### Computed mean nearest-neighbour distance and density for a set of crystals of space group P4/nmm

The table below lists the mean nearest-neighbour distance and density of 12 crystals of space group P4/nmm. All values were calculated with PBE using SIESTA.

```
crystal   mean nearest-neighbour distance (Å)  density (g/cm³)
ZrHfC2                                   2.33              9.5
LuN                                      2.25             10.5
Sr2FeO3F                                 2.20              4.9
CoNiSi4                                  2.32              4.8
ZrVN                                     2.12              6.7
SrBrF                                    2.79              4.5
KMgSb                                    3.19              3.1
Fe2Sb                                    2.62              8.0
MoO3                                     1.81              4.0
LaCuSbO                                  2.52              6.8
LaZnSbS                                  2.82              5.9
ZrCuSiAs                                 2.62              6.5
```

In this table the mean nearest-neighbour distance and the density show no clear relation to each other. The density of LuN, 10.5 g/cm³, is the highest in the table, while that of KMgSb, 3.1 g/cm³, is the lowest. ZrHfC2 and CoNiSi4 have nearly the same mean nearest-neighbour distance (2.33 Å and 2.32 Å), but clearly different densities: 9.5 g/cm³ and 4.8 g/cm³.